# Mean nearest-neighbour distance and longitudinal speed of sound of crystals that contain titanium

r2SCAN calculations in the unnamed plane-wave code supply the mean nearest-neighbour distance and longitudinal speed of sound for the 12 crystals that contain titanium of this table.

```
crystal               structure  mean nearest-neighbour distance (Å)  longitudinal speed of sound (km/s)
TiSi3O8                    P2/m                                1.795                               11.26
ScTiN2                   P4/mmm                                2.174                               10.20
TiGeO3         cubic perovskite                                2.086                                8.09
HfTi2C3                  I4/mmm                                2.149                                8.00
TiAlCo2                  P4/mmm                                2.517                                7.08
TiMoN                    I4_1md                                2.062                                7.05
Hf2TiCN2                   P3m1                                2.208                                6.75
TiNiWMo                   F-43m                                2.661                                5.49
Ti6Co2NiW3                 Cmmm                                2.626                                5.31
TiAl2Pt                    P3m1                                2.685                                5.21
TiTaRuW                   F-43m                                2.723                                5.03
Sr2TiTaNi2As4              C222                                2.645                                4.11
```

The highest longitudinal speed of sound is found for TiSi3O8 and the lowest for Sr2TiTaNi2As4, with 11.26 km/s and 4.11 km/s. Crystals with a larger mean nearest-neighbour distance tend to have a lower longitudinal speed of sound, though not in every case. Compared with TiMoN, ScTiN2 has the larger mean nearest-neighbour distance (2.174 Å against 2.062 Å) and still the higher longitudinal speed of sound (10.20 km/s against 7.05 km/s). Crystals that contain nickel, 3 in number, average 4.97 km/s in longitudinal speed of sound. The remaining ones average 7.63 km/s.